Listed below are the bulk modulus and lattice parameter a of 11 crystals of space group P2_13, as calculated with r2SCAN in the unnamed code.

```
crystal  bulk modulus (GPa)  a (Å)
SnSO                 114.70   5.73
RhSi                 245.35   4.68
ZrSO                 142.77   5.72
CoSi                 245.36   4.38
OsPb                 144.37   5.34
HfSO                 151.30   5.68
NiSi                 203.99   4.46
RuGe                 186.48   4.85
IrSi                 269.39   4.73
ZrTeO                117.38   6.08
RuSi                 222.02   4.70
```

A higher bulk modulus usually comes with a smaller lattice parameter a in this table, with some exceptions. For IrSi and NiSi the tendency is reversed: bulk modulus 269.39 GPa against 203.99 GPa, lattice parameter a 4.73 Å against 4.46 Å, so IrSi has the higher bulk modulus but the larger lattice parameter a. At the top end of the bulk modulus range stands IrSi with 269.39 GPa. The bottom end is SnSO with 114.70 GPa.